The table below lists the elastic constant C44, volume per atom, elastic constant C11 and elastic constant C12 of 14 crystals with the rock-salt structure, calculated with PBE in CP2K.

| crystal | C44 (GPa) | volume per atom (Å³) | C11 (GPa) | C12 (GPa) |
|---|---|---|---|---|
| ZnSe | 34.5 | 19.502 | 117.75 | 48.17 |
| InAs | 15.4 | 23.990 | 128.36 | 28.25 |
| YTe | 7.0 | 29.408 | 158.22 | 16.10 |
| SrO | 55.3 | 17.666 | 160.62 | 45.03 |
| InC | 53.6 | 14.255 | 208.85 | 82.31 |
| ZnO | 80.2 | 10.258 | 214.87 | 137.31 |
| ScP | 51.4 | 18.778 | 220.67 | 37.64 |
| TiGe | 7.0 | 17.608 | 243.17 | 40.89 |
| TiSi | 3.5 | 16.460 | 256.73 | 43.60 |
| ZrGe | 23.3 | 20.708 | 259.80 | 35.11 |
| NiS | 33.6 | 13.271 | 259.83 | 69.03 |
| ScC | 56.7 | 12.799 | 302.42 | 81.24 |
| NbGe | 22.3 | 18.362 | 331.24 | 44.65 |
| SiC | 314.5 | 8.315 | 384.37 | 177.89 |

A higher elastic constant C12 generally goes together with a smaller volume per atom in this table. Comparing ZnSe with TiGe gives a counterexample. The elastic constant C12 is higher for ZnSe (48.17 GPa against 40.89 GPa), while the volume per atom is larger (19.502 Å³ against 17.608 Å³). Averaged over the 3 crystals that contain carbon, the volume per atom is 11.790 Å³. For the others the average is 18.728 Å³.